The formation energy, density and mean nearest-neighbour distance of 17 crystals that contain calcium appear in the table that follows. They come from calculations with PBEsol, carried out in VASP. We should add that the mean atomic mass comes from the formula of each crystal rather than from the calculations.

```
crystal        structure  formation energy (eV/atom)  mean atomic mass (u)  density (g/cm³)  mean nearest-neighbour distance (Å)
CaMg14Nb           P-6m2                      0.1000                 29.58            2.167                                 3.06
CaZrC4               P-1                     -0.0120                 29.89            3.910                                 1.66
CaMg           CsCl type                     -0.0883                 32.19            1.766                                 3.40
SrCa6Sn           P4/mmm                     -0.1855                 55.85            2.541                                 3.55
Ba2SrCa3Hg4           Pm                     -0.4620                128.49            6.230                                 3.26
Ca3Zn4Sb4           Immm                     -0.4696                 78.98            5.535                                 2.85
CaLa3In4            I4mm                     -0.5390                114.51            6.628                                 3.22
Ca2Ge           P6_3/mmc                     -0.6026                 50.93            3.300                                 3.08
CaPt               P2_13                     -0.6156                117.58            9.347                                 2.90
CaLaBi              Cmm2                     -0.7354                129.32            6.587                                 3.21
CaMoS4            I4_1/a                     -0.8671                 44.04            3.164                                 2.31
CaGa2S4             Cccm                     -1.1462                 43.97            3.421                                 2.37
SrCaTe2             R-3m                     -1.6887                 95.72            4.723                                 3.20
SrCaH4C2Cl2O6         Cm                     -1.7572                 20.17            2.728                                 1.42
BaCa2S3            P-3m1                     -2.1263                 52.28            3.411                                 2.90
CaNdV2O5          P4/mmm                     -2.7335                 40.69            5.874                                 2.05
CaNb2O6               R3                     -2.8731                 35.76            4.680                                 1.96
```

As a general tendency, where the mean atomic mass is higher, the density is higher too. This does not hold for every pair. Although the mean atomic mass of SrCa6Sn (55.85 u) is higher than that of CaZrC4 (29.89 u), the density of SrCa6Sn is lower: 2.541 g/cm³ against 3.910 g/cm³. Although the atoms of SrCa6Sn are heavier, it is the less dense of the two because they take up more room: 36.5 Å³ per atom against 12.7 Å³ for CaZrC4. Since density is the mean atomic mass divided by the volume per atom, this accounts for the difference entirely. The density is highest for CaPt (9.347 g/cm³) and lowest for CaMg (1.766 g/cm³).